Bulk modulus, volume per atom and shear modulus were calculated for 9 crystals of space group I-4 with PET-OMat-S in UPET 0.3.1 and are collected below.

| crystal | bulk modulus (GPa) | volume per atom (Å³) | shear modulus (GPa) |
|---|---|---|---|
| LiCdAsO4 | 49.08 | 15.06 | 16.2 |
| Cd2GePbAs4 | 44.72 | 28.76 | 19.5 |
| AlInCu2Te4 | 45.75 | 29.54 | 20.1 |
| Li2BeSnS4 | 42.96 | 20.04 | 21.1 |
| ZnAlCdAgS4 | 62.44 | 22.29 | 23.4 |
| VZnCu2S4 | 76.91 | 18.79 | 23.5 |
| MnAlCdAgO4 | 103.59 | 14.19 | 25.3 |
| Cd2SiSnP4 | 62.94 | 23.86 | 32.9 |
| Si4GeC5 | 197.30 | 10.80 | 173.5 |

Range of shear modulus: from 16.2 GPa for LiCdAsO4 to 173.5 GPa for Si4GeC5. Crystals with a higher shear modulus mostly have a higher bulk modulus as well. Counterexample: shear modulus of Li2BeSnS4 is higher than that of LiCdAsO4 (21.1 GPa, 16.2 GPa), yet the bulk modulus of Li2BeSnS4 is lower (42.96 GPa, 49.08 GPa). Not all of these crystals are necessarily makeable. This type of calculation does not decide that, and some exist only on paper.